Calculated values of distance to the site's neighbours, change in volume per atom and density of states near the Fermi level for 7 indium-doped crystals follow. Method: PBEsol. Program: VASP.

| crystal | crystal structure | defect | mean distance to neighbours (Å) | change in volume (%) | DOS within 0.4 eV of the Fermi level (states/eV per atom) |
|---|---|---|---|---|---|
| Mg16ScAl12 | I-43m | In-doped, cell of 29 atoms | 3.2645 | 0.68 | 0.400 |
| Mg5Pb | P-62m | In-doped, cell of 36 atoms | 3.2193 | 0.07 | 0.419 |
| Nb3Ga | Pm-3n | In-doped, cell of 32 atoms | 2.9344 | 1.13 | 1.232 |
| ZnAgPt2 | Pmmm | In-doped, +1% biaxial strain in the (100) plane, cell of 32 atoms | 2.8219 | 0.52 | 0.342 |
| Al4CuRu | R-3m | In-doped, cell of 24 atoms | 2.8044 | 1.54 | 0.396 |
| CoNiSi4 | P4/mmm | In-doped, −1% biaxial strain in the (001) plane, cell of 24 atoms | 2.4330 | 2.53 | 0.220 |
| VSiC2 | R3m | In-doped, cell of 28 atoms | 2.1942 | 2.56 | 0.413 |

A larger distance to the site's neighbours tends to go with a smaller change in volume per atom. The tendency fails for In-doped Mg16ScAl12 compared with In-doped Mg5Pb: distance to the site's neighbours 3.2645 Å against 3.2193 Å, yet change in volume per atom 0.68 % against 0.07 %, so its change in volume per atom is larger despite its larger distance to the site's neighbours.